# Calculated distance to the site's neighbours and density of states near the Fermi level of point defects in crystals that contain tin

We calculated the distance to the site's neighbours and density of states near the Fermi level of 10 point defects in crystals that contain tin with PBE, using the unnamed code. The results are collected in the table.

| crystal | crystal structure | defect | mean distance to neighbours (Å) | DOS within 0.4 eV of the Fermi level (states/eV per atom) |
|---|---|---|---|---|
| Zn3Ag3Sn2 | Pmm2 | Cd-doped, cell of 32 atoms | 3.000 | 0.31 |
| CuAgSn | I4/mmm | 10% Au | 2.897 | 0.34 |
| GeSn | R-3m | Sb-doped, cell of 28 atoms | 2.813 | 0.21 |
| NaLiSn4As4 | P2/m | In-doped, cell of 30 atoms | 2.696 | 0.28 |
| Si2Ge5Sn | P3m1 | As-doped, cell of 32 atoms | 2.535 | 0.13 |
| SnGeSiC | Pm | 16.7% B | 2.132 | 0.09 |
| SiGe5Sn2 | R3m | 12.5% Bi | 2.761 | 0.13 |
| Cd2Ni3Sn2 | C2/m | 25% In | 2.704 | 0.63 |
| Si9Sn5 | R3m | Ga-doped, cell of 42 atoms | 2.553 | 0.09 |
| Si3Ge4Sn2C | Imm2 | Al-doped, cell of 30 atoms | 2.453 | 0.17 |

The largest distance to the site's neighbours in the table belongs to Cd-doped Zn3Ag3Sn2, at 3.000 Å. The smallest belongs to SnGeSiC with 16.7% B, at 2.132 Å. If one sorts the crystals by density of states near the Fermi level, the distance to the site's neighbours mostly increases along with it: a higher density of states near the Fermi level tends to come with a larger distance to the site's neighbours. The tendency does not hold for In-doped NaLiSn4As4 and SiGe5Sn2 with 12.5% Bi. With 0.28 states/eV per atom against 0.13 states/eV per atom, In-doped NaLiSn4As4 has the higher density of states near the Fermi level, but with 2.696 Å against 2.761 Å, its distance to the site's neighbours is smaller. The 5 crystals that contain silicon have a mean distance to the site's neighbours of 2.487 Å. For the others, the mean is 2.822 Å.